The table below lists the electron affinity, minimum direct gap and ionisation energy of 11 films that contain indium, all calculated with r2SCAN+rVV10 in VASP. The atomic positions and cells were relaxed with PBE first, and the calculations here were run on those structures.

| crystal | crystal structure | film | electron affinity (eV) | minimum direct gap (eV) | ionisation energy (eV) |
|---|---|---|---|---|---|
| Al4InAs2P3(11-20) | R3m | 8.0 Å | 4.176 | 1.8 | 5.776 |
| In2Se3(110) | Imm2 | 3.9 Å | 3.963 | 2.1 | 6.004 |
| In3SbP2(010) | Imm2 | 13.1 Å | 4.173 | 0.6 | 4.821 |
| Y2Sc2InN5(110) | I4/mmm | 9.5 Å | 2.910 | 0.7 | 3.631 |
| In2O3(0001) | R-3c | 7.4 Å | 4.889 | 2.0 | 6.886 |
| GaInSb2(11-20) | P3m1 | 9.1 Å | 3.882 | 1.2 | 4.992 |
| AlIn3P4(010) | Cm | 8.3 Å | 3.941 | 1.8 | 5.650 |
| InP(10-10) | wurtzite | 14.6 Å | 4.228 | 1.2 | 5.399 |
| LiInSe2(010) | Pna2_1 | 12.8 Å | 4.183 | 2.2 | 6.338 |
| InSb(11-20) | wurtzite | 11.7 Å | 3.986 | 0.9 | 4.921 |
| InAlSb2(11-20) | R3m | 11.4 Å | 4.112 | 0.9 | 4.940 |

At the top end for minimum direct gap is LiInSe2(010) with 2.2 eV. At the bottom is In3SbP2(010) with 0.6 eV. There is a general tendency for the minimum direct gap to be larger where the ionisation energy is higher, with some exceptions. It doesn't hold for In3SbP2(010) and Y2Sc2InN5(110). With 4.821 eV against 3.631 eV, In3SbP2(010) has the higher ionisation energy of the two, yet its minimum direct gap (0.6 eV) is smaller than that of Y2Sc2InN5(110) (0.7 eV).